### Density and maximum atomic spin moment of crystals of three elements: calculated values

Using VASP 6.6.1 and r2SCAN, we determined the density and maximum atomic spin moment of 13 crystals of three elements. The table summarizes these results.

\begin{tabular}{lrr}
\hline
crystal & density (g/cm³) & max. spin moment of an atom (μB) \\
\hline
CrNO4 (Cmcm) & 2.6 & 1.549 \\
MgMnO2 (P3m1) & 3.7 & 4.460 \\
CaNi4O8 (R-3m) & 4.3 & 1.647 \\
NbVO4 (P2\_1) & 5.2 & 1.806 \\
Cr2CdSe4 (spinel) & 5.6 & 3.167 \\
Fe2TeSe6 (P4\_2/mnm) & 5.6 & 2.942 \\
Ga2CoO4 (spinel) & 6.0 & 2.653 \\
FeRh2O4 (spinel) & 6.9 & 3.572 \\
CoRh2O4 (spinel) & 7.1 & 2.555 \\
Nb2Co3Ru (P6\_3/mmc) & 9.5 & 1.527 \\
Mn2Ni9Pt (Cmmm) & 10.0 & 3.701 \\
FeNi2Pt (Pm) & 12.5 & 3.259 \\
TiV3W8 (P-4m2) & 13.8 & 1.259 \\
\hline
\end{tabular}

- The values gave no indication of a clear link between the maximum atomic spin moment and the density.
- The maximum atomic spin moment ranged from 1.259 μB for TiV3W8 to 4.460 μB for MgMnO2.
- The crystals CrNO4 and Nb2Co3Ru had nearly the same maximum atomic spin moment (1.549 μB and 1.527 μB) but clearly different values of density (2.6 g/cm³ and 9.5 g/cm³).